# Computed volume per atom, elastic constant C44 and maximum zone-centre phonon frequency without LO shift of crystals of space group P-43m that contain arsenic

Calculations with MACE-MPA-0 in MACE 0.3.16 supplied the volume per atom, elastic constant C44 and maximum zone-centre phonon frequency without LO shift shown here for 9 crystals of space group P-43m that contain arsenic.

```
crystal     volume per atom (Å³)  C44 (GPa)  max. phonon at Γ, no LO shift (cm⁻¹)
Al4As3P                   22.646       51.4                                   369
Al4SbAs3                  24.729       43.2                                   328
Mg4Cu4AsP3                16.717       36.2                                   340
Al4Sb3As                  28.103       34.4                                   302
In4SbAs3                  31.338       27.4                                   198
Mg3Cu3As4                 20.274       25.9                                   259
Mg3Ni3As4                 18.822       23.4                                   264
Nb2Cd3As4                 24.754       16.7                                   169
Y2Mg3As4                  29.490        9.6                                   268
```

Across the table, elastic constant C44 mostly increases along with maximum zone-centre phonon frequency without LO shift, so a higher maximum zone-centre phonon frequency without LO shift tends to mean a higher elastic constant C44. Consider Y2Mg3As4 and In4SbAs3. Although the maximum zone-centre phonon frequency without LO shift of Y2Mg3As4 is higher (268 cm⁻¹ against 198 cm⁻¹), its elastic constant C44 is lower: 9.6 GPa against 27.4 GPa. Crystals that contain aluminium, 3 in all, reach a mean maximum zone-centre phonon frequency without LO shift of 333 cm⁻¹. The remaining ones come to 250 cm⁻¹.